The following table collects the lattice parameter b and density for 8 crystals of space group P2/c. Every entry comes from a calculation with LDA in SIESTA.

```
crystal   b (Å)  density (g/cm³)
Hf4CN    6.2892            13.40
SnPb     8.5057             9.44
ZnWO4    5.6410             8.20
YTaO4    5.3410             7.87
ScTaO4   5.6048             7.14
Zr4CN    6.4008             6.68
NbInO4   5.7514             6.34
Ti4CN    5.8525             4.84
```

The highest density in the table belongs to Hf4CN (13.40 g/cm³). The lowest belongs to Ti4CN (4.84 g/cm³). Plotting lattice parameter b against density for this table would show a scatter without a clear trend. A simple case is Ti4CN 4.84 g/cm³, Zr4CN 6.68 g/cm³, Hf4CN 13.40 g/cm³. Moving down the group, the density increases at every step.